The table lists the calculated mean nearest-neighbour distance and surface energy of 13 films with (11-20) faces that contain palladium, obtained with PET-OMat-S in UPET 0.3.1.

| crystal | crystal structure | film | mean nearest-neighbour distance (Å) | surface energy (J/m²) |
|---|---|---|---|---|
| CoPdO2(11-20) | R-3m | 4.3 Å | 1.90 | 1.3 |
| K2PdC2(11-20) | P-3m1 | 10.4 Å | 2.06 | 0.3 |
| NiPd2IrSi2(11-20) | P3m1 | 5.9 Å | 2.35 | 1.6 |
| CoNiPd(11-20) | P3m1 | 6.5 Å | 2.43 | 1.9 |
| NiPdTeSe(11-20) | P3m1 | 4.0 Å | 2.44 | 0.3 |
| Al3NiPd(11-20) | P3m1 | 4.1 Å | 2.47 | 1.4 |
| PdPtSi4(11-20) | R-3m | 8.7 Å | 2.50 | 0.9 |
| FePd(11-20) | R-3m | 9.5 Å | 2.58 | 1.7 |
| InCuAgPd(11-20) | P3m1 | 4.6 Å | 2.61 | 0.8 |
| LiPd(11-20) | WC type | 5.5 Å | 2.62 | 1.1 |
| PdIr(11-20) | R-3m | 6.8 Å | 2.63 | 2.1 |
| PdPt(11-20) | R-3m | 7.0 Å | 2.67 | 1.7 |
| In3NiPd(11-20) | P3m1 | 4.4 Å | 2.70 | 0.8 |

Among these crystals the mean nearest-neighbour distance is largest for In3NiPd(11-20) (2.70 Å) and smallest for CoPdO2(11-20) (1.90 Å). The mean nearest-neighbour distance of these crystals shows no clear dependence on their surface energy.